**Computed band gap, surface energy, electron affinity and ionisation energy for films that contain selenium**

We report here the band gap, surface energy, electron affinity and ionisation energy of 7 films that contain selenium, each calculated with PBEsol in GPAW.

| crystal | crystal structure | film | band gap (eV) | surface energy (J/m²) | electron affinity (eV) | ionisation energy (eV) |
|---|---|---|---|---|---|---|
| MgSe(10-10) | wurtzite | 14.6 Å | 2.5 | 0.47 | 3.70 | 6.2 |
| Na3SbSe4(001) | I-43m | 14.8 Å | 1.1 | 0.24 | 4.54 | 5.6 |
| MgCdSe2(100) | Pmn2_1 | 8.5 Å | 2.0 | 0.42 | 4.04 | 6.0 |
| ZnCd3Se4(010) | Cm | 8.4 Å | 1.6 | 0.30 | 4.20 | 5.8 |
| CdSe(10-10) | wurtzite | 7.4 Å | 1.3 | 0.30 | 4.38 | 5.7 |
| InCdAgSe3(010) | Cm | 8.5 Å | 1.1 | 0.31 | 4.45 | 5.5 |
| Mg2SeS(010) | Pmmn | 10.6 Å | 2.0 | 0.43 | 3.05 | 5.1 |

MgSe(10-10) shows the highest surface energy in the set, 0.47 J/m², and Na3SbSe4(001) the lowest, 0.24 J/m². A larger electron affinity mostly goes together with a lower surface energy.

Exceptions do occur. InCdAgSe3(010) has a larger electron affinity than ZnCd3Se4(010) (4.45 eV against 4.20 eV), yet its surface energy is higher (0.31 J/m² against 0.30 J/m²). Averaged over the 3 crystals that contain magnesium, the surface energy is 0.44 J/m². The remaining ones average 0.29 J/m².